Table of density, mean nearest-neighbour distance and maximum zone-centre phonon frequency without LO shift for crystals that contain indium

The table lists the density, mean nearest-neighbour distance and maximum zone-centre phonon frequency without LO shift of 20 crystals that contain indium, calculated with PBE+D3(BJ) in CP2K. The mean atomic mass comes from the formula alone, not from the calculations.

| crystal | density (g/cm³) | mean nearest-neighbour distance (Å) | max. phonon at Γ, no LO shift (cm⁻¹) | mean atomic mass (u) |
|---|---|---|---|---|
| InTe (C2/m) | 6.49 | 2.891 | 181.11 | 121.21 |
| GaIn2Sb3 (Imm2) | 5.53 | 2.730 | 228.33 | 110.77 |
| GaInTe2 (P6_3mc) | 5.53 | 2.703 | 258.22 | 109.94 |
| AlInBiAs (Pmm2) | 5.86 | 2.619 | 313.34 | 106.43 |
| AlIn2Sb3 (P3m1) | 5.18 | 2.750 | 308.96 | 103.65 |
| InBBiAs (R3m) | 6.86 | 2.302 | 583.23 | 102.38 |
| Cs2InAgBr6 (Fm-3m) | 4.74 | 2.968 | 165.43 | 96.79 |
| In4Se3S (P3m1) | 5.23 | 2.637 | 261.81 | 91.03 |
| In5As4P (I-4) | 5.32 | 2.612 | 304.14 | 90.48 |
| In4SbAsP2 (P-4m2) | 5.17 | 2.626 | 304.90 | 89.74 |
| In4As3P (I-42m) | 5.30 | 2.603 | 302.71 | 89.38 |
| AlInSbAs (P3m1) | 4.85 | 2.565 | 343.18 | 84.62 |
| In2TeS2 (I4/mmm) | 5.92 | 2.830 | 278.46 | 84.27 |
| GaInSbN (Pmm2) | 6.24 | 2.228 | 529.71 | 80.08 |
| InS (P6_3/mmc) | 4.63 | 2.541 | 290.59 | 73.44 |
| InAgS2 (R-3m) | 6.06 | 2.679 | 262.88 | 71.70 |
| GaIn2AsN2 (Imm2) | 6.23 | 2.127 | 553.99 | 67.05 |
| Al3In (I4/mmm) | 4.40 | 2.958 | 262.55 | 48.94 |
| GaInO3 (R-3) | 6.68 | 2.006 | 625.26 | 46.51 |
| InAlN2 (P3m1) | 5.40 | 1.956 | 712.19 | 42.45 |

- The highest maximum zone-centre phonon frequency without LO shift belongs to InAlN2 (712.19 cm⁻¹), the lowest maximum zone-centre phonon frequency without LO shift to Cs2InAgBr6 (165.43 cm⁻¹).
- In most cases, a crystal whose maximum zone-centre phonon frequency without LO shift is higher has a smaller mean nearest-neighbour distance.
- An exception: AlInBiAs, with a higher maximum zone-centre phonon frequency without LO shift than InS (313.34 cm⁻¹ against 290.59 cm⁻¹), has a mean nearest-neighbour distance of 2.619 Å, which is larger than the 2.541 Å of InS.